Volume per atom, maximum zone-centre phonon frequency without LO shift and minimum optical phonon frequency for a set of crystals that contain mercury

The following table gives calculated values for 16 crystals that contain mercury: the volume per atom, maximum zone-centre phonon frequency without LO shift and minimum optical phonon frequency, obtained with MACE-MPA-0 in MACE. Note on the mass column: these values follow from the formulas and are not calculated results.

```
crystal     structure  volume per atom (Å³)  max. phonon at Γ, no LO shift (cm⁻¹)  mean atomic mass (u)  min. optical phonon at Γ (cm⁻¹)
CdHgPBr          Pmm2                30.992                                 358.0                   106                             46.7
MgHgSe2          P3m1                29.071                                 247.6                    96                             40.7
MgHg5Se3S3         Pm                28.385                                 298.0                   113                             18.5
CaCdHg6S8       P-42m                27.567                                 275.6                   101                             20.4
Hg4Te2SeS        P2/m                26.422                                 134.2                   146                            −99.6
Zn2Hg2SeS3        R3m                24.435                                 299.3                    88                             24.6
HgS2             Pa-3                22.938                                 467.3                    88                             26.3
Ba2CdHgO4      Pmn2_1                18.319                                 434.7                    81                             29.5
Be2HgS3        P6_3mc                17.945                                 595.2                    52                             27.4
Al4NiHg          R-3m                17.701                                 300.5                    61                             76.7
CuHgPb2O4      P4/mmm                17.067                                 555.2                    93                           −100.8
ZnHgO2           P3m1                15.138                                 519.0                    74                             34.6
HgO2             Pa-3                14.870                                 753.2                    78                             38.0
TiAg2HgO4       P-3m1                14.445                                 530.5                    66                             15.2
MgZn2HgO4        Ima2                14.394                                 548.5                    52                             27.2
Mg5HgO6        P4/mmm                10.869                                 587.6                    35                           −120.6
```

No crystal in the table has a volume per atom above that of CdHgPBr, which is 30.992 Å³, and none has one below that of Mg5HgO6, which is 10.869 Å³. Crystals with a higher mean atomic mass tend to have a larger volume per atom as well, though not without exception.

The trend does not hold for HgO2 and Be2HgS3. Although HgO2 has the higher mean atomic mass, 78 u compared with 52 u, its volume per atom of 14.870 Å³ is smaller than that of Be2HgS3, 17.945 Å³. Hg4Te2SeS and MgHgSe2 also go against the tendency. The mean atomic mass of Hg4Te2SeS is higher, 146 u compared with 96 u, but its volume per atom is smaller, with 26.422 Å³ against 29.071 Å³ for MgHgSe2. Among the crystals, 7 contain oxygen. Their mean volume per atom is 15.015 Å³, while the other crystals have a mean of 25.051 Å³.

Negative entries in the phonon table are the way imaginary frequencies are written. Where one appears, the structure is not stable as given.